On the minimum optical phonon frequency and Poisson's ratio of crystals that contain nitrogen

The table below lists the minimum optical phonon frequency and Poisson's ratio of 14 crystals that contain nitrogen, which I calculated with PET-OMat-S in UPET.

```
crystal             min. optical phonon at Γ (cm⁻¹)  Poisson's ratio
NbMoCN (P4/mmm)                             -255.56            0.326
Be3BiN (Pmmm)                                 94.80            0.304
Ta2Nb3CN4 (Amm2)                             100.42            0.236
Al5B2N7 (R3m)                                101.82            0.296
NbRuN2 (P2/m)                               -226.07            0.343
CrMoCN (P-6m2)                               124.28            0.243
AlIn2AsN4 (Pm)                                67.50            0.335
Al6SbN5 (Cm)                                  81.07            0.229
TaNb5N6 (Amm2)                               157.49            0.227
TaNb2VN4 (R3m)                                84.28            0.358
Sc5ZrN6 (C2/m)                               197.82            0.191
YSc2Al2N5 (R3m)                               97.74            0.251
ZrHfCN (Pm)                                   92.05            0.221
ScAl2GaN4 (P4/mmm)                           128.20            0.206
```

The Poisson's ratio ranges from 0.191 for Sc5ZrN6 up to 0.358 for TaNb2VN4. As a rough rule, the higher the Poisson's ratio, the lower the minimum optical phonon frequency, with some exceptions. Not every pair fits. For Al5B2N7 and Al6SbN5 the Poisson's ratio is 0.296 and 0.229, the minimum optical phonon frequency 101.82 cm⁻¹ and 81.07 cm⁻¹, so Al5B2N7 has the higher minimum optical phonon frequency in spite of its higher Poisson's ratio. In this table I list imaginary phonon frequencies as negative numbers. A negative entry therefore tells us that the structure is not stable in this form.